# On the density of states near the Fermi level and mean nearest-neighbour distance of films with (110) faces

The following table holds calculated density of states near the Fermi level and mean nearest-neighbour distance for 8 films with (110) faces. The calculations used PBE and were run in VASP.

| crystal | crystal structure | film | DOS within 0.2 eV of the Fermi level (states/eV per atom) | mean nearest-neighbour distance (Å) |
|---|---|---|---|---|
| TiCoMo2Si2(110) | – | 8 Å, Ti at the surface | 0.79 | 2.38 |
| ScAlRu2(110) | – | 9 Å, Al at the surface | 1.03 | 2.64 |
| W(110) | – | 11 Å, W at the surface | 0.72 | 2.71 |
| InAuSn(110) | I4mm | 4.7 Å | 0.51 | 2.95 |
| MgPd(110) | CsCl type | 11.3 Å | 0.41 | 2.72 |
| FeNi(110) | P4mm | 3.5 Å | 1.18 | 2.42 |
| CuSe2(110) | Pnnm | 7.9 Å | 0.52 | 2.40 |
| AgAu(110) | P4/mmm | 6.2 Å | 0.31 | 2.89 |

With 1.18 states/eV per atom, FeNi(110) has the highest density of states near the Fermi level of all, while the density of states near the Fermi level of AgAu(110), 0.31 states/eV per atom, is the lowest in the table. As a tendency, the density of states near the Fermi level is lower in those crystals whose mean nearest-neighbour distance is larger. ScAlRu2(110) and CuSe2(110) go against this tendency: ScAlRu2(110) has the larger mean nearest-neighbour distance of the two (2.64 Å against 2.40 Å), yet its density of states near the Fermi level, 1.03 states/eV per atom, is higher than that of CuSe2(110), 0.52 states/eV per atom.